For 15 crystals of space group Pm, the table gives the mean nearest-neighbour distance, formation energy, density of states near the Fermi level and density as calculated with PBEsol in VASP 6.6.1.

```
crystal       mean nearest-neighbour distance (Å)  formation energy (eV/atom)  DOS within 0.2 eV of the Fermi level (states/eV per atom)  density (g/cm³)
MgCu3O4                                     1.913                       -1.00                                                        0.9              5.2
ZrIrMo2Si4                                  2.481                       -0.45                                                        0.7              8.3
TiNiSiGe                                    2.412                       -0.46                                                        0.6              6.2
Ni3Cu2AuSn2                                 2.573                       -0.11                                                        0.5             11.1
Co2Pt2SiSn3                                 2.490                       -0.38                                                        0.5             10.9
Ni3PdPt2Si2                                 2.378                       -0.53                                                        0.5             12.1
TaVS5                                       2.282                       -0.55                                                        0.5              4.7
HfCoPt2Si4                                  2.369                       -0.63                                                        0.4             10.7
Ta2NbAs2P                                   2.475                       -0.28                                                        0.4             10.0
Co3PtSi2Ge2                                 2.316                       -0.50                                                        0.4              9.2
CoAu2PtSi4                                  2.373                       -0.31                                                        0.4             10.6
Al5CoCuPt2Ir                                2.537                       -0.74                                                        0.3             10.5
InAg7AuSn                                   2.853                        0.04                                                        0.3             10.8
CoNi3Si4                                    2.257                       -0.61                                                        0.3              6.2
Ni3Pt3SiGe2                                 2.360                       -0.47                                                        0.3             13.0
```

Most crystals that have a higher formation energy also show a larger mean nearest-neighbour distance. The tendency does not hold for CoAu2PtSi4 and Al5CoCuPt2Ir. With -0.31 eV/atom against -0.74 eV/atom, CoAu2PtSi4 has the higher formation energy, yet its mean nearest-neighbour distance (2.373 Å) is smaller than that of Al5CoCuPt2Ir (2.537 Å).